Density and volume per atom of crystals that contain antimony

For 10 crystals that contain antimony, density and volume per atom were calculated with SevenNet-l3i5 using SevenNet and are tabulated below. The mean atomic mass column comes from the formula alone.

| crystal | structure | mean atomic mass (u) | density (g/cm³) | volume per atom (Å³) |
|---|---|---|---|---|
| AlSbO4 | P3_221 | 35.46 | 3.7 | 16.099 |
| Li2SbAsO6 | R-3 | 30.66 | 4.6 | 11.014 |
| Ga4Sb2AsP | Cm | 78.54 | 5.1 | 25.594 |
| Y2V2AlSb | Amm2 | 71.41 | 5.4 | 22.018 |
| B3SbAs2 | P3m1 | 50.67 | 5.5 | 15.186 |
| B2SbAs | R3m | 54.58 | 5.7 | 15.855 |
| CuSbTeSe | P3m1 | 97.97 | 6.0 | 27.095 |
| MgBiSbO6 | P4_2nm | 50.12 | 6.6 | 12.537 |
| TiCuSb | P6_3/mmc | 77.72 | 7.6 | 16.885 |
| Cu5AgSb2 | Amm2 | 83.64 | 8.6 | 16.094 |

Volume per atom and mean atomic mass tend to rise together. The trend does not hold for Y2V2AlSb and Cu5AgSb2. Y2V2AlSb has the larger volume per atom, 22.018 Å³ against 16.094 Å³, but its mean atomic mass is lower, 71.41 u against 83.64 u.